**Table of transverse speed of sound, longitudinal speed of sound and refractive index for crystals of space group F-43m**

This table holds calculated transverse speed of sound, longitudinal speed of sound and refractive index for 15 crystals of space group F-43m. The calculations used PBEsol and were run in VASP 6.6.1.

```
crystal     transverse speed of sound (km/s)  longitudinal speed of sound (km/s)  long-wavelength refractive index
CsRbPtCl6                               1.32                                 2.3                               1.8
ZnTeO4                                  1.62                                 5.2                               1.7
RbKAlAgF6                               1.93                                 4.3                               1.5
Li4ZnCdCl8                              2.10                                 4.2                               1.8
HfGeO4                                  2.30                                 6.0                               1.5
KNaGeF6                                 2.49                                 4.5                               1.4
MgZnAl4Se8                              2.60                                 5.0                               2.8
CsKNaAlH6                               2.78                                 4.5                               1.9
BaTaAlPbO6                              3.41                                 6.0                               2.4
Mg4HfSiO8                               3.84                                 7.2                               1.8
BaSrTaAlO6                              3.91                                 6.7                               2.1
BaSrNbAlO6                              4.25                                 7.3                               2.2
SrLaTiAlO6                              4.54                                 7.8                               2.3
CaLaTiAlO6                              4.75                                 8.2                               2.3
TiSi4GeN8                               6.12                                10.5                               2.6
```

The transverse speed of sound and the refractive index tend to move together in this set: crystals with a higher transverse speed of sound usually have a higher refractive index. KNaGeF6 does not follow this: its transverse speed of sound is higher than that of CsRbPtCl6 (2.49 km/s against 1.32 km/s), yet its refractive index is lower (1.4 against 1.8). The highest refractive index in the table belongs to MgZnAl4Se8 (2.8), the lowest to KNaGeF6 (1.4).